# Maximum zone-centre phonon frequency without LO shift, lattice parameter a and minimum optical phonon frequency for a set of crystals of space group P-6 that contain germanium

This table lists 10 crystals of space group P-6 that contain germanium with their maximum zone-centre phonon frequency without LO shift, lattice parameter a and minimum optical phonon frequency. All values were calculated with MACE-MPA-0 in MACE 0.3.16.

| crystal | max. phonon at Γ, no LO shift (cm⁻¹) | a (Å) | min. optical phonon at Γ (cm⁻¹) |
|---|---|---|---|
| Pt4SiGe | 334.34 | 6.5766 | -42.2 |
| Ta3Pt3SiGe2 | 400.77 | 6.5606 | 44.7 |
| Ta3Ir3SiGe2 | 421.49 | 6.4034 | 47.3 |
| Ti3Ir3Si2Ge | 419.60 | 6.4797 | 68.1 |
| Pd3Ir3Si2Ge | 361.03 | 6.4085 | 69.7 |
| Ta3Ni3SiGe2 | 385.60 | 6.2210 | 75.4 |
| Nb3Co3SiGe2 | 391.31 | 6.2682 | 83.4 |
| Zr3Co3SiGe2 | 378.36 | 6.4981 | 95.3 |
| Nb3Co3Si2Ge | 410.09 | 6.2775 | 96.1 |
| Ti3Ni3Si2Ge | 379.76 | 6.1247 | 118.6 |

At the top end of the lattice parameter a range stands Pt4SiGe with 6.5766 Å. The bottom end is Ti3Ni3Si2Ge with 6.1247 Å. Crystals with a higher minimum optical phonon frequency mostly have a smaller lattice parameter a, though not every pair follows this. Against this tendency, Zr3Co3SiGe2 has a higher minimum optical phonon frequency than Ta3Ir3SiGe2 (95.3 cm⁻¹ against 47.3 cm⁻¹) but a larger lattice parameter a (6.4981 Å against 6.4034 Å). Where the table gives a negative phonon frequency, read it as imaginary. This indicates that the structure, in the form used here, is not stable.